**Densities of states near the Fermi level of crystals of space group P4/mmm**

Here we give the densities of states near the Fermi level of 9 crystals of space group P4/mmm. The values come from PBE calculations in CP2K 2026.2. We did not relax the structures again. They had been relaxed with PBEsol before. Note one point about the mean atomic mass. It is taken from the formula, not calculated.

```
crystal	DOS within 0.2 eV of the Fermi level (states/eV per atom)	mean atomic mass (u)
Al4Cu3Pt	0.3	61.7
BaMoSO2	0.5	59.5
LaGa2BiS6	0.3	68.0
InAuPd6	0.9	118.8
HfVO4	0.3	48.9
Sr2TiMoO6	0.2	41.5
Ca2TiRuO6	0.3	32.5
Ti2Ta2NbRu5	0.6	105.6
LiMgPt6	0.7	150.2
```

The density of states near the Fermi level ranges from 0.2 states/eV per atom for Sr2TiMoO6 to 0.9 states/eV per atom for InAuPd6. The mean atomic mass and the density of states near the Fermi level tend to rise together. A higher mean atomic mass usually comes with a higher density of states near the Fermi level.

Among the departures from this tendency is LaGa2BiS6. Its mean atomic mass of 68.0 u exceeds the 59.5 u of BaMoSO2, whereas its density of states near the Fermi level (0.3 states/eV per atom) is lower than the 0.5 states/eV per atom found for BaMoSO2. Split the table in two. The 4 crystals that contain oxygen have a mean density of states near the Fermi level of 0.3 states/eV per atom. The remaining ones average 0.6 states/eV per atom.